Crystals of space group Immm: density and mean nearest-neighbour distance

Using PBEsol in Quantum ESPRESSO 7.5, we calculated the density and mean nearest-neighbour distance of 9 crystals of space group Immm, and the results are listed below. For mean atomic mass, the formula is all that is needed, so this column is not a calculated property.

```
crystal,mean atomic mass (u),density (g/cm³),mean nearest-neighbour distance (Å)
Y3AsP2,67,5.0,2.81
Mg3Zn2Se5,60,5.1,2.66
Sc3Al2N5,26,4.3,2.10
Ir3WO8,74,11.4,1.96
Mg6SnTe3S4,55,4.2,2.66
AlCoF5,26,3.7,1.81
Si3PbO8,35,6.2,1.81
NiIr2Si6,68,7.8,2.37
KNa3Br2O,41,2.8,2.47
```

The table spans density values from 2.8 g/cm³ for KNa3Br2O up to 11.4 g/cm³ for Ir3WO8. A higher density mostly comes with a higher mean atomic mass in this table, though not in every case. Exceptions exist. Take Sc3Al2N5: its density, 4.3 g/cm³, is higher than that of KNa3Br2O, 2.8 g/cm³. Yet its mean atomic mass, 26 u, is lower than that of KNa3Br2O, 41 u. Although the atoms of KNa3Br2O are heavier than those of Sc3Al2N5, KNa3Br2O is less dense. This comes down to volume alone: 24.38 Å³ per atom against 10.05 Å³. Density is mean atomic mass divided by volume per atom, and here the volume difference wins.